# Computed mean nearest-neighbour distance and density of states near the Fermi level of single layers

AM05 calculations in Quantum ESPRESSO 7.5 supplied the mean nearest-neighbour distance and density of states near the Fermi level of the 7 single layers in the following table.

| crystal | mean nearest-neighbour distance (Å) | DOS within 0.2 eV of the Fermi level (states/eV per atom) |
|---|---|---|
| Mn2TeSe | 2.3983 | 0.93 |
| Ni2TeSe | 2.3375 | 0.92 |
| Pd2TeSe | 2.5104 | 0.72 |
| Cu2TeSe | 2.4226 | 0.50 |
| TiTe2 | 2.7481 | 0.48 |
| SnTe2 | 2.9369 | 0.48 |
| ZrTe2 | 2.8847 | 0.33 |

On the whole, the mean nearest-neighbour distance is smaller where the density of states near the Fermi level is higher. The tendency fails for Mn2TeSe relative to Ni2TeSe: the density of states near the Fermi level is higher for Mn2TeSe (0.93 states/eV per atom, as against 0.92 states/eV per atom), whereas the mean nearest-neighbour distance is larger (2.3983 Å, as against 2.3375 Å). Of the crystals in the table, SnTe2 has the largest mean nearest-neighbour distance, at 2.9369 Å, and Ni2TeSe the smallest, at 2.3375 Å.